This table lists the band gaps of 16 crystals that contain nitrogen, which I calculated with PBE+D3(BJ) in SIESTA. I took the crystal structures as relaxed with PBE and did not relax them again. The column with the mean atomic mass comes from the formulas, not from the calculations.

| crystal | structure | band gap (eV) | mean atomic mass (u) |
|---|---|---|---|
| Si3N4 | P31c | 4.6 | 20.04 |
| SiGeN2O | Cm | 3.5 | 28.95 |
| GaAl3N4 | P6_3mc | 3.5 | 25.84 |
| ZnSiN2 | Pna2_1 | 3.4 | 30.37 |
| Al2GaN3 | Cm | 3.3 | 27.62 |
| Al5Ga3N8 | Cm | 3.2 | 28.51 |
| Ge2N2O | Cmc2_1 | 2.5 | 37.85 |
| Si2Ge3SnN8 | Pm | 2.0 | 36.06 |
| AlGa7N8 | P3m1 | 2.0 | 39.19 |
| SrMg2N2 | P-3m1 | 1.7 | 32.85 |
| InAlN2 | Pna2_1 | 1.6 | 42.45 |
| MgZn3Si2Sn2N8 | C2 | 1.6 | 39.13 |
| InAlN2 | Pmn2_1 | 1.1 | 42.45 |
| MgGeN2 | P3m1 | 0.0 | 31.24 |
| GaIn2As2N | I-4m2 | 0.0 | 77.20 |
| AlGaPN | R3m | 0.0 | 35.42 |

For Si2Ge3SnN8 I get a mean atomic mass of 36.06 u and for AlGaPN one of 35.42 u, nearly the same. The band gap, however, is 2.0 eV for Si2Ge3SnN8 and 0.0 eV for AlGaPN. The mean atomic mass and the band gap tend to run against each other: where the mean atomic mass is higher, the band gap is mostly smaller.

Against this tendency, the band gap of AlGa7N8 (2.0 eV) is larger than that of MgGeN2 (0.0 eV), although AlGa7N8 has a higher mean atomic mass (39.19 u against 31.24 u). The mean band gap comes to 0.9 eV over the 3 crystals that contain indium, and to 2.4 eV over all others.

The band gaps here come from PBE+D3(BJ), and they are usually smaller than what is measured.